Surface energy, mean nearest-neighbour distance, density of states near the Fermi level and work function of films with (101) faces, as calculated

The table below lists 10 films with (101) faces with their surface energy, mean nearest-neighbour distance, density of states near the Fermi level and work function. All of these values come from PBE calculations run in Quantum ESPRESSO.

| crystal | crystal structure | film | surface energy (J/m²) | mean nearest-neighbour distance (Å) | DOS within 0.2 eV of the Fermi level (states/eV per atom) | work function (eV) |
|---|---|---|---|---|---|---|
| Ni2B(101) | I4/mcm | 8.1 Å | 2.254 | 2.045 | 0.635 | 4.8 |
| WSi2(101) | I4/mmm | 12.0 Å | 2.117 | 2.576 | 0.433 | 5.0 |
| Hf2Ga(101) | I4/mcm | 6.2 Å | 1.807 | 2.771 | 0.803 | 3.8 |
| Zn2AlNi3(101) | P4/mmm | 10.7 Å | 1.785 | 2.462 | 0.499 | 4.2 |
| Co2NiSi6(101) | I4/mmm | 14.8 Å | 1.567 | 2.302 | 0.348 | 4.9 |
| Al2Cu(101) | I4/mcm | 3.8 Å | 1.142 | 2.485 | 0.508 | 4.4 |
| AlPt(101) | P4/mmm | 12.8 Å | 0.998 | 2.612 | 0.279 | 4.9 |
| SrCo2As2(101) | I4/mmm | 11.3 Å | 0.883 | 2.455 | 0.740 | 4.2 |
| PtSi4(101) | P4/nbm | 7.3 Å | 0.762 | 2.417 | 0.314 | 4.6 |
| AgAu(101) | P4/mmm | 14.4 Å | 0.740 | 2.906 | 0.300 | 4.8 |

If you look for a relation between the mean nearest-neighbour distance and the surface energy here, you won't find a clear one. Of all the crystals here, AgAu(101) has the largest mean nearest-neighbour distance, at 2.906 Å, and Ni2B(101) has the smallest, at 2.045 Å. Zn2AlNi3(101) and Al2Cu(101) have nearly the same mean nearest-neighbour distance, 2.462 Å and 2.485 Å, but their surface energy differs clearly: 1.785 J/m² against 1.142 J/m².